# A table of crystals that contain tantalum with their elastic constant C11 and Young's modulus

For this exercise, the elastic constant C11 and Young's modulus of 15 crystals that contain tantalum were calculated with PET-OMat-S, using UPET 0.3.1, and collected in the table below.

```
crystal	C11 (GPa)	Young's modulus (GPa)
TaNbW2 (F-43m)	330.75	187
Zr2TaP3 (I4/mmm)	233.70	182
TiTaNb2C2 (P3m1)	374.09	210
TiTa2NbCo8 (P3m1)	358.56	244
Ti2TaC2N (P-3m1)	481.60	411
TiTaMoP3 (P3m1)	251.83	271
ZrTaN2 (P-3m1)	400.97	344
CaMgTa2N4 (I-4m2)	474.14	342
TaCo4W (F-43m)	368.18	304
TaCrN2 (P4/mmm)	404.41	270
TaNbAl10 (P312)	190.74	186
Ta4V6SiPb (P-3m1)	256.59	182
TaRuN2 (P6_3/mmc)	496.08	428
Ta2MoC3 (I4/mmm)	575.40	459
ScTaPd6 (P4/mmm)	250.38	214
```

On the whole, the Young's modulus was higher where the elastic constant C11 was higher. For TiTaNb2C2 compared with TiTaMoP3, the tendency was reversed. The elastic constant C11 was 374.09 GPa against 251.83 GPa, while the Young's modulus was 210 GPa against 271 GPa, so TiTaNb2C2 had the higher elastic constant C11 and still the lower Young's modulus. The comparison of TaNbW2 and ScTaPd6 gave a further exception. For TaNbW2 the elastic constant C11 came out higher, at 330.75 GPa against 250.38 GPa, and the Young's modulus came out lower, at 187 GPa against 214 GPa. The 5 crystals that contain nitrogen had a mean Young's modulus of 359 GPa, against 244 GPa for the rest.